Elastic constant C11 and Poisson's ratio across crystals that contain niobium

All values in the following table come from optB88-vdW calculations in VASP and give the elastic constant C11 and Poisson's ratio of 6 crystals that contain niobium.

| crystal | C11 (GPa) | Poisson's ratio |
|---|---|---|
| NbIr3 (Cu3Au type) | 513.8 | 0.2407 |
| NbAlRu2 (Heusler) | 399.2 | 0.2879 |
| NbRe2 (I4/mmm) | 448.4 | 0.3174 |
| NbMo2 (I4/mmm) | 409.2 | 0.3203 |
| NbNiSi (half-Heusler) | 256.4 | 0.3307 |
| TaNbW2 (Heusler) | 378.7 | 0.3522 |

There is a general tendency for the elastic constant C11 to be lower in crystals whose Poisson's ratio is higher, with some exceptions. NbRe2 and NbAlRu2 break the pattern: NbRe2 has the higher Poisson's ratio of the two (0.3174 versus 0.2879), and still its elastic constant C11 (448.4 GPa) is higher than that of NbAlRu2 (399.2 GPa). The Poisson's ratio ranges from 0.2407 for NbIr3 up to 0.3522 for TaNbW2.